This table holds 10 films that contain niobium. Each row gives the surface energy and work function, calculated with PBEsol in the unnamed code.

```
crystal           crystal structure    film  surface energy (J/m²)  work function (eV)
MgNbPt2(110)                 P4/mmm   6.1 Å                    2.1                 4.4
NbP(110)                     I4_1md   7.0 Å                    2.5                 4.0
NbO(110)                      Pm-3m  16.8 Å                    2.4                 3.4
TaNbN2(11-20)                 P-6m2  10.3 Å                    2.9                 4.0
TaNbC2(110)                  P4/mmm   8.9 Å                    1.8                 3.6
NbSiAs(100)                  P4/nmm   5.2 Å                    2.2                 4.6
NbSn2(010)                     Fddd   7.4 Å                    1.4                 4.1
NbB2(10-11)                  P6/mmm  12.5 Å                    2.1                 4.4
NbW8(100)                    I4/mmm   4.8 Å                    4.5                 4.3
Ti3Nb3Bi2(10-10)                R32   4.3 Å                    1.5                 3.9
```

We find no clear link between the surface energy and the work function in these crystals. The surface energy of NbW8(100) is 4.5 J/m². This is the highest value here. The lowest value belongs to NbSn2(010), at 1.4 J/m².